### A computational survey of work function and mean nearest-neighbour distance in films that contain strontium

The table below summarises the work function and mean nearest-neighbour distance of 8 films that contain strontium. All values were obtained from PBE calculations performed in GPAW.

```
crystal          crystal structure                     film  work function (eV)  mean nearest-neighbour distance (Å)
SrNi2Ge2(100)               I4/mmm                    8.4 Å                 3.9                               2.4895
SrFe2As2(100)               I4/mmm                    6.0 Å                 3.6                               2.5139
SrSi2(001)                  P4_332                    8.2 Å                 3.6                               2.6143
SrPd2As2(100)               P4/nmm                    9.0 Å                 3.9                               2.6547
SrSi(001)                     Cmcm                   16.2 Å                 2.8                               2.8422
SrCa2MgPb2(100)             Pmn2_1                   10.2 Å                 3.3                               3.0813
SrCaMg2(11-20)                   –   7 Å, Sr at the surface                 2.3                               3.3281
Sr3Ca(111)                       –  14 Å, Ca at the surface                 2.7                               4.0610
```

On the whole, the data show an inverse tendency, with a smaller work function mostly found alongside a larger mean nearest-neighbour distance. Comparing SrPd2As2(100) with SrFe2As2(100) illustrates a departure from the trend. With a mean nearest-neighbour distance of 2.6547 Å against 2.5139 Å, SrPd2As2(100) might be expected to follow the pattern, yet its work function of 3.9 eV is larger than the 3.6 eV found for SrFe2As2(100). Values of the mean nearest-neighbour distance range from 2.4895 Å for SrNi2Ge2(100) to 4.0610 Å for Sr3Ca(111).